Recorded below are the volume per atom and maximum zone-centre phonon frequency without LO shift of 17 crystals of space group Cm. Every value was calculated with PET-OMat-S using UPET.

| crystal | volume per atom (Å³) | max. phonon at Γ, no LO shift (cm⁻¹) |
|---|---|---|
| AlIn6Sb7 | 35.543 | 280.7 |
| W3Si4Ge2 | 14.233 | 391.7 |
| TaNb2Al7Ni2 | 15.242 | 390.9 |
| AlB3SbN3 | 12.647 | 1153.0 |
| Ba4Y2ScGaSe10 | 30.556 | 310.7 |
| Al6SbN5 | 13.016 | 722.8 |
| ZnCdSn2O4 | 18.561 | 605.1 |
| Zr3Hf3N4 | 14.276 | 507.1 |
| Y3Sc2Al3N8 | 12.545 | 723.7 |
| SiSnPb | 32.518 | 409.1 |
| Ta2CrW3C6 | 10.518 | 666.7 |
| GeSn2C | 22.456 | 514.8 |
| Ge3Sn2Se4S | 25.209 | 226.9 |
| Sc4GaB2N7 | 11.682 | 1335.1 |
| SiGeN2O | 13.053 | 968.5 |
| Ga3In3As4P2 | 25.670 | 325.1 |
| Al2Ga2SbAs3 | 25.125 | 334.9 |

Sorting the table by maximum zone-centre phonon frequency without LO shift shows the volume per atom decreasing for the most part. AlB3SbN3 and Ta2CrW3C6 do not fit the pattern. With 1153.0 cm⁻¹, AlB3SbN3 has a higher maximum zone-centre phonon frequency without LO shift than Ta2CrW3C6 with 666.7 cm⁻¹, yet the volume per atom of AlB3SbN3 (12.647 Å³) is larger than that of Ta2CrW3C6 (10.518 Å³).